## Volume per atom, longitudinal speed of sound and Debye temperature of crystals of space group Pm that contain oxygen

For 20 crystals of space group Pm that contain oxygen I calculated volume per atom, longitudinal speed of sound and Debye temperature with MACE-MPA-0. The runs were done in MACE, and the results are in the table. Whether every crystal listed can be made is not something these calculations tell you. Some are known only as calculated structures.

| crystal | volume per atom (Å³) | longitudinal speed of sound (km/s) | elastic Debye temperature (K) |
|---|---|---|---|
| MgZnCd2SO3 | 17.1 | 3.9 | 248.74 |
| Ba2SrPb3O9 | 16.3 | 4.0 | 226.20 |
| WPbO5 | 14.5 | 4.4 | 337.48 |
| MgZn2SnO4 | 14.1 | 4.5 | 273.61 |
| La2YScO6 | 16.9 | 5.0 | 347.91 |
| WGeO5 | 12.0 | 5.5 | 462.77 |
| Mg3ZnCd2O6 | 13.7 | 5.5 | 373.83 |
| ZrHfTiVO8 | 19.2 | 5.6 | 288.43 |
| ZrHfSiGeO8 | 11.4 | 5.7 | 443.98 |
| CdGeH2O4 | 9.4 | 5.8 | 498.50 |
| Mg3Zn2CdO6 | 13.0 | 6.0 | 415.23 |
| Mg3CdO4 | 13.2 | 6.1 | 424.95 |
| AlGa2InCu2O8 | 11.2 | 6.2 | 405.02 |
| YGaH2O4 | 10.0 | 6.3 | 505.34 |
| HfTi2TaO8 | 11.7 | 6.3 | 495.72 |
| IrRu2MoO8 | 11.3 | 6.5 | 460.82 |
| YAl3O6 | 11.3 | 7.0 | 544.52 |
| HfSi2SnO8 | 10.2 | 7.7 | 660.83 |
| ZrSi2SnO8 | 10.4 | 8.3 | 702.32 |
| TiSi2SnO8 | 9.8 | 9.0 | 798.88 |

Of all entries, TiSi2SnO8 has the highest longitudinal speed of sound, at 9.0 km/s. MgZnCd2SO3 has the lowest, at 3.9 km/s. Sorting by longitudinal speed of sound roughly sorts by Debye temperature as well, with a higher longitudinal speed of sound usually meaning a higher Debye temperature.

AlGa2InCu2O8 and WGeO5 do not fit the tendency. The longitudinal speed of sound of AlGa2InCu2O8 is higher (6.2 km/s against 5.5 km/s), while its Debye temperature is lower (405.02 K against 462.77 K). Longitudinal speed of sound decreases steadily down the group: TiSi2SnO8 9.0 km/s, ZrSi2SnO8 8.3 km/s, HfSi2SnO8 7.7 km/s.